Results: outward shift of the neighbours and maximum shift of a host atom of nitrogen vacancies

For 16 nitrogen vacancies, we calculated the outward shift of the neighbours and maximum shift of a host atom with SevenNet-l3i5 in SevenNet 0.13.0, and the results are collected below.

```
crystal     crystal structure                                               defect  mean outward shift of neighbours (Å)  max. shift of a host atom (Å)
NbIn3N4                 Pm-3m           N vacancy (next to 6 In), cell of 31 atoms                                  -0.1                          0.409
Sc3In2N5                 C2/m  N vacancy (next to 1 In and 5 Sc), cell of 29 atoms                                   0.1                          0.275
AlGa2In3N6               P3m1           N vacancy (next to 4 In), cell of 35 atoms                                  -0.1                          0.199
ZrSi5N8                   I-4           N vacancy (next to 3 Si), cell of 27 atoms                                   0.0                          0.193
Si3N4                    P31c            N vacancy (site 3 of 4), cell of 27 atoms                                  -0.1                          0.144
YSc2N3                   C2/m   N vacancy (next to 5 Sc and 1 Y), cell of 23 atoms                                   0.1                          0.132
Hf5TaCN5                 P3m1            N vacancy (site 3 of 5), cell of 35 atoms                                   0.0                          0.124
Hf2TiCN2               I4/mmm                          N vacancy, cell of 29 atoms                                   0.0                          0.117
ZrTi7N4                  Amm2            N vacancy (site 2 of 3), cell of 23 atoms                                   0.0                          0.107
MgZnSi2N4                P2_1            N vacancy (site 1 of 4), cell of 31 atoms                                  -0.1                          0.105
HfBrN                       –                   N vacancy, sheet, cell of 23 atoms                                   0.0                          0.061
Zr4Al2CN                P-3m1                          N vacancy, cell of 31 atoms                                   0.1                          0.055
Hf3TiN4                 Pm-3m  N vacancy (next to 4 Hf and 2 Ti), cell of 31 atoms                                   0.0                          0.052
Zr2HfCN2                 P3m1  N vacancy (next to 3 Hf and 3 Zr), cell of 23 atoms                                   0.0                          0.050
HfN                 rock salt                          N vacancy, cell of 31 atoms                                   0.0                          0.029
Mg3NF3                  Pm-3m                          N vacancy, cell of 27 atoms                                   0.0                          0.022
```

There is no clear trend linking the outward shift of the neighbours to the maximum shift of a host atom in this set. Averaged over the 3 entries that contain indium, the maximum shift of a host atom comes to 0.294 Å, against 0.092 Å for the remaining crystals.